### Mean nearest-neighbour distance, formation energy and band gap of crystals that contain tellurium

The mean nearest-neighbour distance, formation energy and band gap of 14 crystals that contain tellurium were computed at the r2SCAN level with VASP 6.6.1. The table below collects the results.

| crystal | structure | mean nearest-neighbour distance (Å) | formation energy (eV/atom) | band gap (eV) |
|---|---|---|---|---|
| Cu3SbTe4 | I-42m | 2.596 | -0.0992 | 0.00 |
| HgPbTe2 | P3m1 | 2.919 | -0.2195 | 0.57 |
| Be4TeSe7 | F-43m | 2.262 | -0.3513 | 0.00 |
| Al2CuAgTe4 | Aem2 | 2.604 | -0.3883 | 0.61 |
| Pt2Te2SeS | Pm | 2.553 | -0.4061 | 0.00 |
| Mg2Ge2Te3Se2S | Cm | 2.610 | -0.4411 | 0.34 |
| CdPb2Te3 | P-3m1 | 3.161 | -0.4672 | 0.34 |
| Zn4HgTe5 | R3m | 2.662 | -0.4778 | 0.86 |
| Cd4HgTe4Se | P1 | 2.755 | -0.5140 | 0.74 |
| ZnCd5Te6 | P31m | 2.760 | -0.5583 | 1.25 |
| MgZnTe2 | P-31m | 2.920 | -0.5827 | 0.00 |
| Rb2TeI6 | Fm-3m | 3.218 | -1.0451 | 1.52 |
| Y4P2Te3 | P-6m2 | 2.979 | -1.0821 | 0.00 |
| Ca5TeSe4 | I4/m | 2.948 | -2.2202 | 2.37 |

A higher formation energy generally went together with a smaller mean nearest-neighbour distance. HgPbTe2 and Mg2Ge2Te3Se2S did not follow this tendency. HgPbTe2 had the higher formation energy of the two (-0.2195 eV/atom against -0.4411 eV/atom), but its mean nearest-neighbour distance of 2.919 Å was larger than the 2.610 Å of Mg2Ge2Te3Se2S. The largest mean nearest-neighbour distance was found for Rb2TeI6, at 3.218 Å. The smallest mean nearest-neighbour distance belonged to Be4TeSe7, at 2.262 Å.